Calculations with MACE-MPA-0, performed in MACE 0.3.16, provide the defect formation energy, outward shift of the neighbours and maximum shift of a host atom of the 9 point defects in crystals that contain oxygen shown below.

```
crystal     crystal structure                                                                               defect  defect formation energy (eV)  mean outward shift of neighbours (Å)  max. shift of a host atom (Å)
BaSrNb2O6              P4/mmm                                            O vacancy (site 2 of 2), cell of 29 atoms                          5.65                                 -0.11                            0.1
MgZn4Cd3O8               P3m1                                            O vacancy (site 5 of 8), cell of 47 atoms                          3.69                                 -0.09                            0.5
ZrHfO4                  P-4m2  O vacancy (next to 2 Zr), +2.4% biaxial strain in the (001) plane, cell of 23 atoms                          5.71                                  0.07                            0.2
Be5SO4                    R3m                                           Be vacancy (site 1 of 5), cell of 39 atoms                          4.42                                  0.18                            0.2
LuPO4                I4_1/amd                                                   P-on-Lu antisite, cell of 36 atoms                          9.31                                  0.03                            0.3
BaTiO3                    R3m               Ba vacancy, +1.2% biaxial strain in the (0001) plane, cell of 34 atoms                          8.27                                  0.06                            0.1
Zr3HfO8                  Amm2                                           Zr vacancy (site 2 of 2), cell of 23 atoms                         15.27                                  0.36                            0.4
AlInCu2O4                R-3m                                                         Cu vacancy, cell of 31 atoms                          0.84                                  0.06                            0.1
LaYP2O8                 I-4m2                                            P vacancy (site 1 of 2), cell of 35 atoms                         12.00                                 -0.27                            1.6
```

A trend linking the outward shift of the neighbours to the maximum shift of a host atom cannot be discerned among these values. Values of the outward shift of the neighbours extend from 0.36 Å in the case of the Zr vacancy in Zr3HfO8 to -0.27 Å in the case of the P vacancy in LaYP2O8. Each defect is neutral, and its energy is taken relative to the pure elements with which atoms are exchanged.